### A table of band gap, electron affinity and ionisation energy for films with (110) faces

Here we present band gap, electron affinity and ionisation energy for 14 films with (110) faces, all calculated with PBE in VASP 6.6.1. All structures had been relaxed with PBEsol before these calculations.

```
crystal            crystal structure                     film  band gap (eV)  electron affinity (eV)  ionisation energy (eV)
CaHF(110)               half-Heusler                   11.5 Å           3.90                   0.959                    4.86
SrF2(110)                          –   8 Å, Sr at the surface           5.58                   0.983                    6.56
C(110)                       diamond         15.1 Å, H-capped           2.00                   0.992                    2.99
ZrO2(110)                   I4_1/amd                    8.5 Å           3.63                   2.676                    6.31
Li3Al3Cl2F10(110)                  –   9 Å, Cl at the surface           5.38                   2.787                    8.16
NaAgO(110)              half-Heusler                    5.9 Å           0.41                   3.302                    3.71
CdS(110)                 zinc blende                    6.2 Å           1.82                   4.017                    5.83
TiO2(110)                   I4_1/amd                    4.0 Å           1.85                   4.134                    5.98
TaBiO4(110)                 I4_1/amd                   10.5 Å           3.12                   4.226                    7.35
GaP(110)                 zinc blende                   17.3 Å           1.06                   4.228                    5.28
K2AgF3(110)                        –  11 Å, Ag at the surface           2.01                   4.284                    6.30
AlSb(110)                zinc blende                   10.9 Å           0.48                   4.340                    4.82
InSb(110)                zinc blende                    6.9 Å           0.15                   4.396                    4.55
BP(110)                  zinc blende                   11.2 Å           0.23                   5.306                    5.53
```

As a general tendency, the band gap is smaller in crystals whose electron affinity is larger. K2AgF3(110) and NaAgO(110) go against this trend: K2AgF3(110) has the larger electron affinity of the two (4.284 eV against 3.302 eV), yet its band gap is larger (2.01 eV against 0.41 eV). A similar electron affinity does not mean a similar band gap: SrF2(110) and C(110) have 0.983 eV and 0.992 eV, but 5.58 eV and 2.00 eV.